Crystals of two elements: density, mean nearest-neighbour distance and density of states near the Fermi level

Below are 17 crystals of two elements. Their density, mean nearest-neighbour distance and density of states near the Fermi level were calculated with r2SCAN+D3(BJ). The program was GPAW 26.7.0. The mean atomic mass comes from the formula alone. No calculation was needed for it.

```
crystal     structure  density (g/cm³)  mean nearest-neighbour distance (Å)  DOS within 0.2 eV of the Fermi level (states/eV per atom)  mean atomic mass (u)
GeP              R-3m             3.96                               2.3396                                                       0.03                    52
TaS2             R-3m             6.89                               2.4651                                                       0.51                    82
RuBr3        P6_3/mcm             5.39                               2.5009                                                       0.70                    85
Zn2Si    antifluorite             5.41                               2.5104                                                       0.19                    53
AlP         rock salt             3.03                               2.5126                                                       0.28                    29
CuTe             Pmmn             7.09                               2.5800                                                       0.33                    96
Sr2N             R-3m             3.58                               2.5968                                                       0.29                    63
GaS         NiAs type             4.79                               2.6082                                                       0.27                    51
HgS            P3_121             9.18                               2.6673                                                       0.30                   116
BaSi2          P6/mmm             4.31                               2.7424                                                       0.57                    64
TiTe2        P6_3/mmc             6.08                               2.7815                                                       0.35                   101
AlSb            I-4m2             5.43                               2.8061                                                       0.35                    74
GaTe      zinc blende             4.79                               2.8121                                                       0.86                    99
HfTe2       CdI2 type             7.85                               2.8778                                                       0.16                   145
In2Te3           R-3m             6.66                               2.9260                                                       0.22                   122
LaS         rock salt             5.64                               2.9297                                                       0.54                    85
HgI         CsCl type             8.95                               3.4044                                                       0.33                   164
```

The highest density of states near the Fermi level in the table belongs to GaTe, at 0.86 states/eV per atom. The lowest belongs to GeP, at 0.03 states/eV per atom. Compare the density of states near the Fermi level with the mean atomic mass. No clear pattern appears.